## Minimum direct gap and ionisation energy of films that contain tin

This page collects calculated minimum direct gap and ionisation energy for 8 films that contain tin. The calculations used PBE in GPAW 26.7.0 with local orbitals.

| crystal | crystal structure | film | minimum direct gap (eV) | ionisation energy (eV) |
|---|---|---|---|---|
| ZnSnO3(001) | C2/m | 15.3 Å | 1.6 | 7.587 |
| Si5Sn(11-20) | P3m1 | 4.0 Å, H-capped | 2.1 | 5.036 |
| SnC(110) | zinc blende | 3.6 Å, H-capped | 3.5 | 4.947 |
| TiSnAs2Te2(100) | Imm2 | 3.6 Å | 0.7 | 4.756 |
| GeSnTeS(11-20) | R3m | 8.3 Å | 1.1 | 4.683 |
| GeSnSe2(11-20) | R3m | 6.2 Å | 1.0 | 4.573 |
| GeSn(110) | zinc blende | 11.0 Å, H-capped | 0.3 | 4.344 |
| SnPb3Te3Se(110) | P4/mmm | 12.9 Å | 0.6 | 4.174 |

On the whole, the ionisation energy is higher in crystals whose minimum direct gap is larger. The tendency does not hold for SnC(110) compared with ZnSnO3(001). SnC(110) has the larger minimum direct gap, 3.5 eV against 1.6 eV. Its ionisation energy of 4.947 eV is still lower than the 7.587 eV of ZnSnO3(001).